### Computed minimum direct gap and formation energy of crystals that contain calcium

For 11 crystals that contain calcium, the minimum direct gap and formation energy given below were computed with the unnamed plane-wave code at the HSE06 level.

| crystal | minimum direct gap (eV) | formation energy (eV/atom) |
|---|---|---|
| SrCaO2 (P-3m1) | 4.79 | −2.74 |
| Ca2AuBrO2 (R-3m) | 4.07 | −2.12 |
| CaAl4As4Se (R3m) | 1.90 | −0.81 |
| CaTiF6 (Fm-3m) | 7.13 | −3.83 |
| CaCu2SnSe3S (Cm) | 1.60 | −0.80 |
| Ca6SeS5 (P-62m) | 3.88 | −2.22 |
| Ca2SF2 (P-3m1) | 4.79 | −3.34 |
| Ca2SnO4 (Pbam) | 4.61 | −2.53 |
| Ca2AlAgTe4 (I-42m) | 2.65 | −1.00 |
| CaTiO3 (R-3) | 5.48 | −3.25 |
| CaWO4 (I4_1/a) | 5.83 | −2.67 |

Crystals with a larger minimum direct gap tend to have a lower formation energy. One departure from the trend concerns CaWO4 and Ca2SF2: the minimum direct gap of CaWO4 is larger (5.83 eV versus 4.79 eV), yet its formation energy (−2.67 eV/atom) is higher than that of Ca2SF2 (−3.34 eV/atom). The mean formation energy is −1.28 eV/atom for the 3 crystals that contain selenium and −2.69 eV/atom for all others. The highest formation energy in the table, −0.80 eV/atom, belongs to CaCu2SnSe3S, and the lowest, −3.83 eV/atom, to CaTiF6.